## Maximum zone-centre phonon frequency without LO shift, Debye temperature and density for a set of crystals that contain titanium

This table summarises the maximum zone-centre phonon frequency without LO shift, Debye temperature and density of 12 crystals that contain titanium. The values are not measured but were calculated with PBEsol in GPAW 26.7.0. Unlike the other quantities, the mean atomic mass is not calculated but derived from the chemical formula.

| crystal | structure | mean atomic mass (u) | max. phonon at Γ, no LO shift (cm⁻¹) | elastic Debye temperature (K) | density (g/cm³) |
|---|---|---|---|---|---|
| TiCO4 | F-43m | 20.6 | 1158.34 | 539.0 | 2.10 |
| Ti3VC4 | I4/mmm | 30.3 | 685.07 | 962.2 | 5.24 |
| TiVC2 | P4/mmm | 30.7 | 689.28 | 979.2 | 5.46 |
| TiAl | P4/mmm | 37.4 | 309.09 | 566.1 | 3.93 |
| TiNb2AlC2 | P6_3/mmc | 47.4 | 670.75 | 660.3 | 6.15 |
| Ti2AlGa | Cmmm | 48.1 | 346.56 | 496.3 | 5.16 |
| SrTi2PbO6 | Pmm2 | 48.7 | 720.02 | 481.9 | 6.65 |
| Ti3Cu | Pm-3n | 51.8 | 305.24 | 433.5 | 5.74 |
| Ti3InC | Pm-3m | 54.1 | 666.64 | 549.3 | 6.07 |
| HfTiB2 | P4/mmm | 62.0 | 636.81 | 468.6 | 8.12 |
| TiMoGe2 | P4mm | 72.3 | 343.69 | 457.1 | 7.89 |
| TiRu | CsCl type | 74.5 | 230.95 | 500.8 | 8.75 |

At the extremes of the table are TiVC2, whose Debye temperature of 979.2 K is the highest Debye temperature listed, and Ti3Cu, whose Debye temperature of 433.5 K is the lowest Debye temperature. Crystals with a higher Debye temperature tend, on the whole, to have a lower mean atomic mass. One departure concerns TiRu and Ti3Cu. With a Debye temperature of 500.8 K, TiRu exceeds Ti3Cu (433.5 K), while its mean atomic mass, at 74.5 u, is higher than that of Ti3Cu, at 51.8 u. The comparison of TiNb2AlC2 with TiCO4 likewise departs from the trend. Here TiNb2AlC2 exhibits the higher Debye temperature (660.3 K versus 539.0 K), yet its mean atomic mass of 47.4 u is higher than the 20.6 u found for TiCO4. With a Debye temperature of 539.0 K, TiCO4 closely matches Ti3InC (549.3 K), but the mean atomic mass of TiCO4, 20.6 u, is clearly distinct from the 54.1 u of Ti3InC. A mean Debye temperature of 738.0 K is found for the 5 crystals that contain carbon, as against 486.3 K for the rest of the table.